# Maximum zone-centre phonon frequency without LO shift, minimum optical phonon frequency and mean nearest-neighbour distance of crystals that contain arsenic

The table below lists the maximum zone-centre phonon frequency without LO shift, minimum optical phonon frequency and mean nearest-neighbour distance of 6 crystals that contain arsenic, which I calculated with PBEsol+D3(BJ) in VASP.

| crystal | max. phonon at Γ, no LO shift (cm⁻¹) | min. optical phonon at Γ (cm⁻¹) | mean nearest-neighbour distance (Å) |
|---|---|---|---|
| Al4As3P (Amm2) | 415.01 | 67 | 2.397 |
| Al4SbAs3 (P-43m) | 391.28 | 73 | 2.476 |
| AlGa2As3 (P3m1) | 376.06 | 55 | 2.429 |
| ZnCdAsCl (R3m) | 258.44 | -36 | 2.451 |
| ZnCdAsBr (R3m) | 251.44 | 24 | 2.472 |
| GaInSbAs (Pmm2) | 230.34 | 41 | 2.553 |

In terms of mean nearest-neighbour distance, GaInSbAs was at the top with 2.553 Å and Al4As3P at the bottom with 2.397 Å. The mean nearest-neighbour distance and the maximum zone-centre phonon frequency without LO shift tended to move in opposite directions: where the mean nearest-neighbour distance was larger, the maximum zone-centre phonon frequency without LO shift was mostly lower. This did not hold for Al4SbAs3 compared with ZnCdAsCl. With a larger mean nearest-neighbour distance of 2.476 Å against 2.451 Å, Al4SbAs3 still had a higher maximum zone-centre phonon frequency without LO shift, 391.28 cm⁻¹ against 258.44 cm⁻¹. A close pair in mean nearest-neighbour distance was Al4SbAs3 and ZnCdAsBr, at 2.476 Å and 2.472 Å. Their maximum zone-centre phonon frequency without LO shift was not close at all: 391.28 cm⁻¹ and 251.44 cm⁻¹.

We read each negative value in the phonon frequencies as an imaginary frequency. Its presence meant the structure was unstable in the form we had.